For 10 crystals that contain palladium, we compute the Fermi velocity and formation energy with PBEsol, using VASP, and collect the results in the table below.

```
crystal                mean Fermi velocity (×10⁵ m/s)  formation energy (eV/atom)
PdRh3 (Imm2)                                      2.6                        0.11
Co3Pd (Imm2)                                      3.3                        0.08
Co2NiPd (P4/mmm)                                  2.8                        0.08
MnFePdPt (Pmm2)                                   3.3                       −0.11
PdSiAs (half-Heusler)                             6.9                       −0.18
TiPd2Ir (Heusler)                                 2.7                       −0.23
NiPdGe2 (P4mm)                                    6.6                       −0.33
MgZn2Pd (Heusler)                                11.8                       −0.37
CuPd2Sn (Heusler)                                 9.0                       −0.42
TiPd3 (I4/mmm)                                    3.4                       −0.63
```

As a rule, the table shows a lower formation energy for crystals whose Fermi velocity is higher. The trend breaks for Co3Pd and TiPd2Ir. Although the Fermi velocity of Co3Pd is higher (3.3 ×10⁵ m/s, compared with 2.7 ×10⁵ m/s for TiPd2Ir), the formation energy of Co3Pd is higher (0.08 eV/atom, compared with −0.23 eV/atom). PdRh3 has the highest formation energy in the table (0.11 eV/atom), and TiPd3 has the lowest formation energy (−0.63 eV/atom).